Table of shear modulus, elastic constant C44 and mean nearest-neighbour distance for crystals that contain beryllium

Using UPET and PET-OMat-S, we calculated the shear modulus, elastic constant C44 and mean nearest-neighbour distance of 13 crystals that contain beryllium, and the table that follows lists them for each crystal.

| crystal | shear modulus (GPa) | C44 (GPa) | mean nearest-neighbour distance (Å) |
|---|---|---|---|
| BeAl2SiN4 (I-42m) | 141.36 | 191.18 | 1.8061 |
| Be3Ni (Cu3Au type) | 78.38 | 169.33 | 2.2842 |
| HfBe12 (I4/mmm) | 130.25 | 123.64 | 2.1786 |
| BeAl2SiP4 (I-42m) | 56.70 | 72.06 | 2.2628 |
| BeSe (zinc blende) | 53.21 | 65.70 | 2.2428 |
| BeGeAs2 (I-42d) | 48.88 | 58.68 | 2.3168 |
| ZnBeS2 (P-4m2) | 45.45 | 58.34 | 2.1942 |
| SrTiBePb2 (P4/nmm) | 21.74 | 26.36 | 2.8605 |
| BePbS2 (P4/mmm) | 32.83 | 24.93 | 2.7423 |
| Be2CdHgTe4 (P3m1) | 18.17 | 15.56 | 2.5616 |
| BeCdHgSe3 (P3m1) | 16.26 | 15.19 | 2.4644 |
| LiBeBi (P4/nmm) | 15.74 | 13.55 | 2.7078 |
| Na2Be3S4 (P-6m2) | 18.94 | 6.40 | 2.2233 |

As a rule, though not without exceptions, the crystals whose mean nearest-neighbour distance is larger are those whose shear modulus is lower. Contrary to this tendency, Be3Ni has a larger mean nearest-neighbour distance than ZnBeS2 (2.2842 Å against 2.1942 Å), while its shear modulus is higher (78.38 GPa against 45.45 GPa).

The mean nearest-neighbour distance is largest for SrTiBePb2, at 2.8605 Å, and smallest for BeAl2SiN4, at 1.8061 Å. HfBe12 and ZnBeS2 have nearly equal mean nearest-neighbour distances, 2.1786 Å and 2.1942 Å, yet quite different shear moduli, 130.25 GPa and 45.45 GPa.